# Calculated mean nearest-neighbour distance and elastic constant C12 of crystals that contain strontium

Using UPET 0.3.1 and PET-OMat-S, we calculated the mean nearest-neighbour distance and elastic constant C12 of 9 crystals that contain strontium, and the table that follows lists them for each crystal.

```json
[
  {"crystal": "Sr2VPtO6", "structure": "P4/mmm", "mean nearest-neighbour distance (Å)": 2.12, "C12 (GPa)": 108.7},
  {"crystal": "Sr4Pb3", "structure": "I-43d", "mean nearest-neighbour distance (Å)": 3.45, "C12 (GPa)": 11.1},
  {"crystal": "SrMnNO2", "structure": "P4/mmm", "mean nearest-neighbour distance (Å)": 2.11, "C12 (GPa)": 56.3},
  {"crystal": "SrZrN2", "structure": "R-3m", "mean nearest-neighbour distance (Å)": 2.38, "C12 (GPa)": 80.6},
  {"crystal": "SrAs2C", "structure": "R-3m", "mean nearest-neighbour distance (Å)": 2.14, "C12 (GPa)": 18.7},
  {"crystal": "BaSrRu2O6", "structure": "Fm-3m", "mean nearest-neighbour distance (Å)": 2.17, "C12 (GPa)": 110.0},
  {"crystal": "Sr2CrAuO4", "structure": "P4/mmm", "mean nearest-neighbour distance (Å)": 2.25, "C12 (GPa)": 109.7},
  {"crystal": "Sr2ZrVO6", "structure": "P4/mmm", "mean nearest-neighbour distance (Å)": 2.15, "C12 (GPa)": 79.9},
  {"crystal": "SrCuSb", "structure": "half-Heusler", "mean nearest-neighbour distance (Å)": 2.94, "C12 (GPa)": 20.6}
]
```

A plot of the mean nearest-neighbour distance against the elastic constant C12 would show the points scattered without a clear trend. Of all the crystals here, Sr4Pb3 has the largest mean nearest-neighbour distance (3.45 Å), while SrMnNO2 has the smallest (2.11 Å). Keep in mind that these calculations say nothing about whether every crystal here can be made, and some are known only on paper.